### Computed surface energy, ionisation energy and electron affinity of films that contain tin

The table lists 15 films that contain tin with their surface energy, ionisation energy and electron affinity. All values were calculated with PBE in VASP.

```
crystal             crystal structure    film  surface energy (J/m²)  ionisation energy (eV)  electron affinity (eV)
BaSnS2(010)                    P2_1/c  18.7 Å                   0.19                     3.9                     2.1
SnPbTeS(11-20)                    R3m   8.8 Å                   0.17                     4.6                     3.6
SnSe(001)                   rock salt  12.0 Å                   0.10                     4.1                     3.6
GeSnSe2(11-20)                    R3m   8.2 Å                   0.16                     4.8                     3.9
Sn2Pb3Se3S2(11-20)               R-3m   6.4 Å                   0.45                     4.2                     4.0
Si3Ge3SnC(010)                     Cm   3.8 Å                   0.61                     4.9                     4.2
PbSnS2(10-10)                    R-3m   7.3 Å                   0.23                     5.0                     4.2
CdSnTe2(11-20)                   R-3m   8.9 Å                   0.16                     4.6                     4.2
SnPbTe3(11-20)                    R3m   4.3 Å                   0.17                     4.8                     4.7
SnSe2(110)                      I-42d  17.8 Å                   0.41                     6.1                     5.0
SnSeS(110)                       Imma   8.1 Å                   0.24                     5.8                     5.2
MgSnO3(11-20)                     R-3  10.7 Å                   1.43                     6.7                     5.5
SnSiO4(100)                    Pmn2_1   7.5 Å                   1.35                     6.5                     6.0
GeSnO4(001)                    P2_1/c  10.3 Å                   1.22                     7.2                     6.1
CdSnO3(001)                      C2/m  14.4 Å                   0.83                     7.1                     6.2
```

MgSnO3(11-20) has the highest surface energy, with 1.43 J/m². SnSe(001) has the lowest, with 0.10 J/m². The surface energy and the ionisation energy tend to rise together. Where the surface energy is higher, the ionisation energy is mostly higher too.

BaSnS2(010) and GeSnSe2(11-20) form an exception. The surface energy of BaSnS2(010) is 0.19 J/m², against 0.16 J/m² for GeSnSe2(11-20). The ionisation energy of BaSnS2(010) is 3.9 eV, which is lower than the 4.8 eV of GeSnSe2(11-20). The comparison of Sn2Pb3Se3S2(11-20) with SnPbTe3(11-20) gives another counterexample. For surface energy, the values are 0.45 J/m² for Sn2Pb3Se3S2(11-20) and 0.17 J/m² for SnPbTe3(11-20), so the surface energy of Sn2Pb3Se3S2(11-20) is higher. For ionisation energy, the values are 4.2 eV for Sn2Pb3Se3S2(11-20) and 4.8 eV for SnPbTe3(11-20), so the ionisation energy of Sn2Pb3Se3S2(11-20) is lower. The 4 crystals that contain oxygen have a mean surface energy of 1.21 J/m². The other crystals have a mean of 0.26 J/m².